For 9 crystals that contain caesium I computed the minimum direct gaps with PBEsol. The calculations were carried out in PySCF, and the table summarizes the results. The mean atomic mass is given for reference and comes from the chemical formula, not from any calculation.

| crystal | structure | mean atomic mass (u) | minimum direct gap (eV) |
|---|---|---|---|
| Cs2TeI6 | Fm-3m | 128.3 | 1.45 |
| CsK2Sb | Heusler | 83.2 | 1.10 |
| Cs2AgSbCl6 | Fm-3m | 70.8 | 2.23 |
| CsNaMgSe2 | P-4m2 | 67.6 | 1.47 |
| Cs2ZrCl6 | Fm-3m | 63.3 | 3.65 |
| CsCu2Cl3 | Cmcm | 61.1 | 1.82 |
| Cs2TiCl6 | Fm-3m | 58.5 | 2.24 |
| CsCdAs3O6 | R3 | 51.5 | 2.60 |
| CsCdN3O6 | R3 | 34.8 | 2.29 |

Crystals with a higher mean atomic mass tend to have a smaller minimum direct gap, although the trend is not strict. This does not hold for Cs2ZrCl6 and Cs2TiCl6. Although Cs2ZrCl6 has the higher mean atomic mass (63.3 u against 58.5 u), its minimum direct gap (3.65 eV) is larger than that of Cs2TiCl6 (2.24 eV). At 3.65 eV, the minimum direct gap of Cs2ZrCl6 is the largest in the table. The smallest minimum direct gap, 1.10 eV, belongs to CsK2Sb.